Using HSEsol in VASP 6.6.1, we calculated the band gaps of 10 crystals of four elements, and the results are listed below. Before these calculations, the crystal structures were relaxed with LDA. The mean atomic mass is not a calculated result. It follows directly from the formula.

| crystal | mean atomic mass (u) | band gap (eV) |
|---|---|---|
| Na2H2SeO (Pm) | 23.8 | 3.4 |
| YScAl2N4 (P2/m) | 30.5 | 1.6 |
| Ca2TiSnO6 (P4/mmm) | 34.3 | 3.3 |
| Ba2TiSnO6 (P4/mmm) | 53.7 | 3.3 |
| Zn6Te2SeS3 (P3m1) | 68.6 | 1.3 |
| RbNaPb2Cl6 (P4/mmm) | 73.6 | 2.2 |
| Al3Ga3Sb5N (P3m1) | 76.1 | 0.0 |
| Cd6Te2SeS3 (P3m1) | 92.1 | 0.8 |
| AlGaIn2Sb4 (R3m) | 101.7 | 0.5 |
| Hg6Te2SeS3 (P3m1) | 136.2 | 0.0 |

Moving one element down its group gives the series Zn6Te2SeS3 1.3 eV, Cd6Te2SeS3 0.8 eV, Hg6Te2SeS3 0.0 eV. The band gap decreases at each step. Crystals with a higher mean atomic mass tend to have a smaller band gap, though there are exceptions. Exceptions exist. Take Ba2TiSnO6: its mean atomic mass, 53.7 u, is higher than that of YScAl2N4, 30.5 u. Yet its band gap, 3.3 eV, is larger than that of YScAl2N4, 1.6 eV. Of the crystals listed, 3 contain oxygen. Their mean band gap is 3.3 eV, while the others have a mean of 0.9 eV.